### Calculated outward shift of the neighbours and maximum shift of a host atom of germanium vacancies in crystals that contain germanium

The table lists the outward shift of the neighbours and maximum shift of a host atom of 11 germanium vacancies in crystals that contain germanium. All values were calculated with PBE in GPAW 26.7.0.

| crystal | crystal structure | defect | mean outward shift of neighbours (Å) | max. shift of a host atom (Å) |
|---|---|---|---|---|
| ZrHfGe2O8 | I-4 | Ge vacancy (site 2 of 2), cell of 23 atoms | 0.18 | 0.2 |
| Si2GeC3 | P3m1 | Ge vacancy, cell of 23 atoms | 0.16 | 0.2 |
| Si3Ge3N8 | R-3m | Ge vacancy (6-fold site), cell of 27 atoms | 0.07 | 0.1 |
| CoGe | P2_13 | Ge vacancy, cell of 31 atoms | −0.04 | 0.2 |
| Si5Ge7 | Cm | Ge vacancy (site 2 of 7), cell of 23 atoms | −0.09 | 0.3 |
| Ge3C | P-4m2 | Ge vacancy (next to 4 Ge), cell of 31 atoms | −0.25 | 0.4 |
| Ge2Sn | P3m1 | Ge vacancy (next to 1 Ge and 3 Sn), cell of 23 atoms | −0.26 | 0.3 |
| Si3Ge | P3m1 | Ge vacancy, −1.5% biaxial strain in the (0001) plane, cell of 35 atoms | −0.35 | 0.4 |
| Si7Ge3 | C2 | Ge vacancy (site 2 of 2), cell of 39 atoms | −0.37 | 0.5 |
| SiGe2Sn | Pmm2 | Ge vacancy (next to 2 Ge and 2 Sn), cell of 31 atoms | −0.42 | 0.5 |
| Ge | P6_3/mmc | Ge vacancy (site 2 of 2), −3% biaxial strain in the (0001) plane, cell of 31 atoms | −0.44 | 0.5 |

The outward shift of the neighbours and the maximum shift of a host atom tend to move in opposite directions. There may be exceptions. An exception is the Ge vacancy in ZrHfGe2O8. Its outward shift of the neighbours of 0.18 Å is larger than the 0.07 Å of the Ge vacancy in Si3Ge3N8. Its maximum shift of a host atom of 0.2 Å is larger than the 0.1 Å of the Ge vacancy in Si3Ge3N8. The largest outward shift of the neighbours in the table belongs to the Ge vacancy in ZrHfGe2O8, at 0.18 Å. The smallest belongs to the Ge vacancy in Ge, at −0.44 Å.